Below are 12 films with (11-20) faces with their density of states near the Fermi level, work function, mean nearest-neighbour distance and surface energy, each calculated in VASP using PBE.

\begin{tabular}{lrrrrrr}
\hline
crystal & crystal structure & film & DOS within 0.2 eV of the Fermi level (states/eV per atom) & work function (eV) & mean nearest-neighbour distance (Å) & surface energy (J/m²) \\
\hline
TaWCO(11-20) & P3m1 & 7.6 Å & 0.43 & 4.2 & 2.01 & 1.1 \\
TaN(11-20) & WC type & 8.7 Å & 0.53 & 4.4 & 2.16 & 3.1 \\
Zr4C3N(11-20) & R-3m & 8.3 Å & 0.30 & 3.3 & 2.23 & 3.1 \\
CoNiSi4(11-20) & R-3m & 3.8 Å & 0.51 & 4.6 & 2.30 & 1.4 \\
PtTeS(11-20) & P3m1 & 7.7 Å & 0.66 & 5.0 & 2.44 & 0.8 \\
NiTe2(11-20) & CdI2 type & 3.9 Å & 0.73 & 4.4 & 2.48 & 0.4 \\
Cu2Pt(11-20) & P-3m1 & 5.4 Å & 0.42 & 4.7 & 2.51 & 1.7 \\
GaIr2Pb(11-20) & P-6m2 & 3.9 Å & 0.85 & 4.3 & 2.53 & 0.8 \\
ZrNbSi2(11-20) & R-3m & 5.6 Å & 0.78 & 4.2 & 2.54 & 1.9 \\
InNiCu(11-20) & P3m1 & 10.6 Å & 0.58 & 4.4 & 2.58 & 1.1 \\
CaZrCu2Sn2(11-20) & R3m & 6.7 Å & 0.80 & 3.9 & 2.69 & 1.2 \\
YGa2(11-20) & P6/mmm & 8.5 Å & 0.77 & 4.3 & 2.72 & 1.2 \\
\hline
\end{tabular}

Sorting by mean nearest-neighbour distance roughly sorts by density of states near the Fermi level too: the larger the mean nearest-neighbour distance, the higher the density of states near the Fermi level, on the whole. Not every pair follows the rule. The mean nearest-neighbour distance of Cu2Pt(11-20) is larger than that of TaN(11-20), 2.51 Å against 2.16 Å, yet its density of states near the Fermi level, 0.42 states/eV per atom, is lower than that of TaN(11-20), 0.53 states/eV per atom. The mean nearest-neighbour distance is largest for YGa2(11-20), at 2.72 Å, and smallest for TaWCO(11-20), at 2.01 Å.